Each of the 7 crystals that contain phosphorus in the table was calculated with r2SCAN in GPAW 26.7.0, and the table gives the resulting Debye temperature and Poisson's ratio.

```
crystal              elastic Debye temperature (K)  Poisson's ratio
Al2Ga2AsP3 (Amm2)                              455            0.252
Li2Zn2SbP (P-4m2)                              373            0.207
GaIn2AsP2 (Imm2)                               318            0.272
In2CdSnP4 (I-42m)                              298            0.288
Cd2GeSnAsP3 (P1)                               297            0.287
In2AsP (Pmn2_1)                                275            0.286
In2CdSnAs2P2 (Fmm2)                            268            0.290
```

As a rule, though not without exceptions, the Poisson's ratio is lower for crystals whose Debye temperature is higher. The comparison of In2CdSnP4 with In2AsP runs against the tendency: the Debye temperature of In2CdSnP4 is higher (298 K against 275 K), whereas its Poisson's ratio is higher (0.288 against 0.286). Separating the table into crystals that contain indium and those that do not gives mean Poisson's ratios of 0.284 for the 4 in the first group and 0.249 for the rest. Among these crystals, In2CdSnAs2P2 has the highest Poisson's ratio, 0.290, and Li2Zn2SbP has the lowest, 0.207.